# Crystals that contain titanium: formation energy, density and volume per atom

Below are calculated values of formation energy, density and volume per atom for 11 crystals that contain titanium. The calculations used r2SCAN in the unnamed code. Mean atomic masses are taken from the formulas.

```
crystal           mean atomic mass (u)  formation energy (eV/atom)  density (g/cm³)  volume per atom (Å³)
ZrTiSi4 (Amm2)                      42                       -0.60             4.50                 15.48
TiAl3 (P6_3/mmc)                    32                       -0.36             3.43                 15.58
TiIr2W (P4/mmm)                    154                       -0.57            17.17                 14.89
TiTaVC3 (Imm2)                      53                       -0.80             8.65                 10.10
HfTi4N4 (I4/m)                      47                       -1.77             7.18                 10.95
TiNbSi4 (F222)                      42                       -0.54             4.90                 14.29
TiWSiC (R3m)                        68                       -0.36             8.66                 13.03
ZrTiTa2W2 (Pmna)                   145                        0.16            13.37                 17.98
Ti2CN (Pmmn)                        30                       -1.54             5.16                  9.79
TiMoSi4 (P4/mmm)                    43                       -0.41             5.19                 13.66
TiNbMn2O8 (Cmmm)                    32                       -2.59             5.04                 10.39
```

ZrTiTa2W2 has the largest volume per atom in the table, at 17.98 Å³. Ti2CN has the smallest, at 9.79 Å³. The volume per atom and the formation energy tend to rise together. Some crystals do not follow this.

ZrTiSi4 has a larger volume per atom than TiWSiC, at 15.48 Å³ against 13.03 Å³. Yet its formation energy is lower, at -0.60 eV/atom against -0.36 eV/atom. Likewise, TiIr2W has a larger volume per atom than TiMoSi4, at 14.89 Å³ compared with 13.66 Å³. Its formation energy of -0.57 eV/atom is nevertheless lower than the -0.41 eV/atom of TiMoSi4. Averaged over the 3 crystals that contain carbon, the volume per atom is 10.97 Å³. Averaged over all others, it is 14.15 Å³.